### Calculated density of states near the Fermi level, work function and maximum atomic spin moment of films that contain nickel

The 12 films that contain nickel in the table below were treated with WC in SIESTA 5.4.2, and their calculated density of states near the Fermi level, work function and maximum atomic spin moment are listed. Structural relaxation had been performed separately, using PBE, before the properties were calculated.

| crystal | crystal structure | film | DOS within 0.2 eV of the Fermi level (states/eV per atom) | work function (eV) | max. spin moment of an atom (μB) |
|---|---|---|---|---|---|
| NiPd5(10-10) | P-3m1 | 4.8 Å | 1.8 | 5.143 | 0.96 |
| Ni3Pd(111) | Cu3Au type | 6.3 Å | 2.0 | 5.066 | 0.80 |
| FeNi3(111) | Cu3Au type | 8.2 Å | 0.9 | 4.978 | 2.95 |
| Fe2NiPt(110) | Pmmm | 6.4 Å | 0.9 | 4.865 | 3.00 |
| MnFe2CoNi2(001) | P2/m | 12.2 Å | 0.7 | 4.717 | 3.25 |
| CoNi3Pd2(010) | Amm2 | 5.6 Å | 1.5 | 4.644 | 2.06 |
| MnNiTe2(10-10) | P-3m1 | 7.0 Å | 0.6 | 4.607 | 3.98 |
| FeNiB2(010) | Amm2 | 8.7 Å | 0.5 | 4.560 | 2.13 |
| MnAlNiPd(110) | P4mm | 8.3 Å | 0.5 | 4.521 | 4.22 |
| Fe3Ni2(001) | C2/m | 16.5 Å | 0.9 | 4.369 | 2.83 |
| MnNi2Sn(110) | Heusler | 8.6 Å | 0.6 | 4.302 | 4.11 |
| ZnFeNiSn(110) | P4mm | 4.3 Å | 0.8 | 4.244 | 2.63 |

A higher density of states near the Fermi level is, on the whole, accompanied by a smaller maximum atomic spin moment. The comparison of Fe2NiPt(110) with FeNiB2(010) runs counter to this trend. Although Fe2NiPt(110) has the higher density of states near the Fermi level of the two (0.9 states/eV per atom against 0.5 states/eV per atom), its maximum atomic spin moment is larger (3.00 μB against 2.13 μB).